Each row of the table is one of 11 crystals that contain potassium, and the columns give the electronic permittivity, birefringence and formation energy. All values come from calculations with PBEsol, run in Quantum ESPRESSO 7.5.

| crystal | electronic relative permittivity | birefringence, extraordinary less ordinary index | formation energy (eV/atom) |
|---|---|---|---|
| K4SnS4 (P-43m) | 3.7 | 0.00 | −0.9701 |
| K2Te (antifluorite) | 3.5 | 0.00 | −0.9970 |
| KLiTe (P6_3/mmc) | 4.5 | −0.01 | −1.0197 |
| K3AgBr4 (Pm-3m) | 3.5 | 0.00 | −1.4189 |
| K3AgCl4 (Pm-3m) | 3.1 | 0.00 | −1.5421 |
| K4I3Cl (Pm-3m) | 2.8 | 0.00 | −1.6883 |
| KIF4 (I4/mcm) | 2.4 | 0.05 | −2.0341 |
| CsKH2F4 (I422) | 2.0 | −0.01 | −2.3097 |
| KF (rock salt) | 2.0 | 0.00 | −2.7530 |
| K2GeF6 (P-3m1) | 2.1 | −0.01 | −2.7786 |
| CsKGeF6 (P3m1) | 2.1 | −0.02 | −2.7800 |

The formation energy ranges from −2.7800 eV/atom for CsKGeF6 to −0.9701 eV/atom for K4SnS4. As a general tendency, the electronic permittivity is higher where the formation energy is higher.

Not every pair follows the trend. CsKH2F4, whose formation energy is higher than that of K2GeF6 (−2.3097 eV/atom versus −2.7786 eV/atom), has an electronic permittivity of 2.0, which is lower than the 2.1 found for K2GeF6. If the table is split into the 5 crystals that contain fluorine and the rest, the mean formation energy is −2.5311 eV/atom for the first group and −1.2727 eV/atom for the second.